Computed values of distance to the site's neighbours and maximum gap near the Fermi level for point defects in crystals that contain selenium

For 20 point defects in crystals that contain selenium, the distance to the site's neighbours and maximum gap near the Fermi level given below were calculated with PBEsol, using Quantum ESPRESSO 7.5.

| crystal | crystal structure | defect | mean distance to neighbours (Å) | max. gap near the Fermi level (eV) |
|---|---|---|---|---|
| CdSe | zinc blende | I-doped, cell of 32 atoms | 2.998 | 0.442 |
| ZnCd3Se2S2 | P3m1 | I-doped, cell of 32 atoms | 2.943 | 0.490 |
| In2Se3 | P6_1 | Br-doped, cell of 30 atoms | 2.917 | 0.826 |
| Na3CaYSe4 | P-43m | La-doped, cell of 36 atoms | 2.913 | 2.447 |
| CdPbSeS | R3m | In-doped, cell of 28 atoms | 2.807 | 0.236 |
| ZnCdSeS | R3m | 25% Br | 2.754 | 0.852 |
| Pb4SeS3 | R-3m | 25% Au | 2.750 | 0.232 |
| ZnAlAsSe | R3m | Br-doped, cell of 28 atoms | 2.704 | 1.263 |
| ZnCdSe2 | P3m1 | 5.56% Cl | 2.688 | 0.575 |
| Be3CdSe3S | R3m | I-doped, cell of 32 atoms | 2.653 | 2.466 |
| RbLiSe | P4/nmm | Zn-doped, cell of 24 atoms | 2.638 | 1.881 |
| ZnIn2Se4 | I-4 | 25% Cd, +0.75% biaxial strain in the (001) plane | 2.622 | 0.913 |
| Li2H2SeO5 | P2_1 | 25% Hg | 2.584 | 1.888 |
| RbKSe3 | P1 | Sb-doped, cell of 30 atoms | 2.564 | 0.772 |
| ZnCd4Se5 | I-4m2 | 20% P | 2.525 | 0.399 |
| ZrSeS | – | P-doped, sheet, cell of 36 atoms | 2.518 | 0.466 |
| Cd2SeS | P-4m2 | P-doped, +3% biaxial strain in the (001) plane, cell of 32 atoms | 2.505 | 0.373 |
| Zn2Cd2SeS3 | P3m1 | Li-doped, cell of 32 atoms | 2.414 | 1.153 |
| Zn5SeS4 | R3m | 25% P | 2.350 | 0.883 |
| Zn3HgSe2S2 | Pmm2 | P-doped, cell of 32 atoms | 2.301 | 0.625 |

The distance to the site's neighbours does not vary in any consistent way with the maximum gap near the Fermi level among these crystals. The largest and smallest values of the distance to the site's neighbours are those of I-doped CdSe (2.998 Å) and P-doped Zn3HgSe2S2 (2.301 Å).